# Tabulated lattice parameter b and lattice parameter a for crystals of space group Iba2

The lattice parameter b and lattice parameter a of 6 crystals of space group Iba2 were calculated with PET-OMAD-S by means of UPET. The values are reported in the table below.

| crystal | b (Å) | a (Å) |
|---|---|---|
| GeB | 6.3420 | 5.49 |
| GeC | 5.6888 | 5.65 |
| SiC | 5.4560 | 5.37 |
| SiSn | 7.2803 | 7.28 |
| SiGe | 6.7659 | 6.75 |
| GeSn | 7.4612 | 7.45 |

As a rule, though not without exceptions, the crystals with the larger lattice parameters b are also those with the larger lattice parameters a. The tendency does not hold for GeB and GeC. Here GeB has the larger lattice parameter b (6.3420 Å, against 5.6888 Å for GeC), but its lattice parameter a, 5.49 Å, is smaller than the 5.65 Å found for GeC. The values of the lattice parameter a extend from 5.37 Å, obtained for SiC, up to 7.45 Å, obtained for GeSn.